Calculated values of formation energy and volume per atom for 14 crystals that contain titanium follow. Method: PET-MAD-S 1.6. Program: UPET.

| crystal | structure | formation energy (eV/atom) | volume per atom (Å³) |
|---|---|---|---|
| Ti2V2CN3 | Pmm2 | −1.43 | 9.21 |
| Ti2TaC3 | P-3m1 | −0.98 | 10.51 |
| TiTa2NbC4 | P2/m | −0.83 | 10.90 |
| Hf2TiN3 | P-3m1 | −1.93 | 10.98 |
| TiTaAlC | R3m | −0.72 | 14.04 |
| TiCuAgRu | I-4m2 | −0.11 | 14.40 |
| Ti2ZnSi | Pmmm | −0.46 | 14.78 |
| Ti6VW3Si6 | P312 | −0.68 | 14.88 |
| Ti3W2MoSi3 | I4mm | −0.23 | 14.98 |
| ZrTiSi4 | F222 | −0.49 | 15.33 |
| Ti2Ta2Si3Ge | Pm | −0.38 | 15.72 |
| TiGe2 | I4/mmm | −0.20 | 15.85 |
| Ti3Pd | Pm-3n | −0.36 | 16.07 |
| TiNb | I4_1/amd | 0.06 | 17.73 |

The formation energy ranges from −1.93 eV/atom for Hf2TiN3 to 0.06 eV/atom for TiNb. Where the formation energy is higher, the volume per atom is mostly larger as well.

Against this, TiCuAgRu has a higher formation energy than ZrTiSi4 (−0.11 eV/atom against −0.49 eV/atom) but a smaller volume per atom (14.40 Å³ against 15.33 Å³). The same reversal holds for Ti2TaC3 relative to Hf2TiN3: a higher formation energy (−0.98 eV/atom against −1.93 eV/atom) together with a smaller volume per atom (10.51 Å³ against 10.98 Å³). Of the crystals, 4 contain carbon. Their mean formation energy is −0.99 eV/atom, against −0.48 eV/atom for the rest.